**Crystals that contain hafnium: mean nearest-neighbour distance and density of states near the Fermi level**

The table below lists mean nearest-neighbour distance and density of states near the Fermi level for 15 crystals that contain hafnium. These are calculated values, obtained with PBEsol using VASP.

```
crystal,structure,mean nearest-neighbour distance (Å),DOS within 0.2 eV of the Fermi level (states/eV per atom)
BaHfSb2,I4/mmm,3.12,0.8
CaHfAg2Sn4,P4/mmm,3.08,0.4
Hf2AgSb3,P-4m2,2.89,0.5
Hf2MnCo,P4/mmm,2.68,0.6
Zr2HfTaSi4,Pmm2,2.67,0.5
HfCo2Pt2,I4/mmm,2.54,0.9
Hf2V2Si3Ge,Pm,2.48,0.7
Hf5B4N,R-3m,2.35,0.4
Zr2HfNbN4,I-4m2,2.24,0.4
Hf3N2,R-3c,2.22,0.4
HfW2CN2,P-3m1,2.19,0.4
HfTi2Nb2N5,R3m,2.16,0.4
Hf2VC3,I4/mmm,2.15,0.4
HfO,P-62m,2.15,0.0
HfTiNbN3,I4mm,2.12,0.4
```

BaHfSb2 has the largest mean nearest-neighbour distance, at 3.12 Å, while HfTiNbN3 has the smallest, at 2.12 Å. The mean nearest-neighbour distance and the density of states near the Fermi level broadly move together here. A larger mean nearest-neighbour distance usually means a higher density of states near the Fermi level, though not in every case. The trend does not hold everywhere. CaHfAg2Sn4 has a larger mean nearest-neighbour distance than Hf2V2Si3Ge (3.08 Å vs. 2.48 Å), and still its density of states near the Fermi level (0.4 states/eV per atom) is lower than that of Hf2V2Si3Ge (0.7 states/eV per atom). A similar mean nearest-neighbour distance does not mean a similar density of states near the Fermi level. HfTi2Nb2N5 has 2.16 Å and HfO has 2.15 Å, yet the densities of states near the Fermi level are 0.4 states/eV per atom and 0.0 states/eV per atom.